For 9 crystals that contain vanadium, we calculated elastic constant C33 and shear modulus with MACE-MPA-0 in MACE. The results are in the table.

| crystal | C33 (GPa) | shear modulus (GPa) |
|---|---|---|
| TaNbV2C4 (P4/mmm) | 668.4 | 182.87 |
| V6Mo (R-3) | 235.9 | 37.58 |
| Li4TaNbVBiO12 (R3) | 196.1 | 42.78 |
| V3Ga2Fe3C2 (P-4m2) | 351.9 | 90.94 |
| TaVBe2C2 (P-6m2) | 415.1 | 215.42 |
| VCoCu (I4mm) | 222.7 | 35.86 |
| VMnN (I-4m2) | 83.7 | 73.70 |
| V5Mn5Si6 (P31m) | 298.7 | 94.63 |
| Nb4VC2N3 (P-6m2) | 664.5 | 139.68 |

A higher shear modulus tends to go with a higher elastic constant C33. VMnN is an exception. Its shear modulus is higher than that of V6Mo (73.70 GPa against 37.58 GPa), but its elastic constant C33 is lower (83.7 GPa against 235.9 GPa). Crystals that contain carbon (4 of them) average 525.0 GPa in elastic constant C33, the rest 207.4 GPa. In elastic constant C33, VMnN sits at the bottom with 83.7 GPa. TaNbV2C4 sits at the top with 668.4 GPa.